Young's modulus and c-axis thermal expansion coefficient at 300 K of crystals of space group I4/mmm

The following table collects the Young's modulus and c-axis thermal expansion coefficient at 300 K for 12 crystals of space group I4/mmm. Every entry comes from a calculation with PET-OMAD-S in UPET.

| crystal | Young's modulus (GPa) | c-axis thermal expansion coefficient at 300 K (×10⁻⁶/K) |
|---|---|---|
| Cs2HgO2 | 25.97 | 7 |
| Ca2Sb | 64.13 | 6 |
| Na2HgO2 | 69.58 | 21 |
| LuAg2 | 92.15 | 21 |
| BaO2 | 100.21 | 9 |
| ZrAu2 | 107.64 | 7 |
| LaC2 | 109.70 | 1 |
| LuAu2 | 111.26 | 14 |
| TaAl3 | 202.63 | 16 |
| VSi2 | 303.22 | 10 |
| Sc3AlN4 | 390.39 | 6 |
| Al2GaN3 | 441.86 | 11 |

The highest Young's modulus in the table belongs to Al2GaN3 (441.86 GPa). The lowest belongs to Cs2HgO2 (25.97 GPa). The Young's modulus and the c-axis thermal expansion coefficient at 300 K do not seem to follow each other here in any clear way. LaC2 and LuAu2 have almost equal Young's modulus, 109.70 GPa and 111.26 GPa. Their c-axis thermal expansion coefficient at 300 K, however, is quite different, 1 ×10⁻⁶/K for LaC2 and 14 ×10⁻⁶/K for LuAu2. Splitting the table helps here. The 3 crystals that contain aluminium average 344.96 GPa in Young's modulus, while the rest average 109.32 GPa.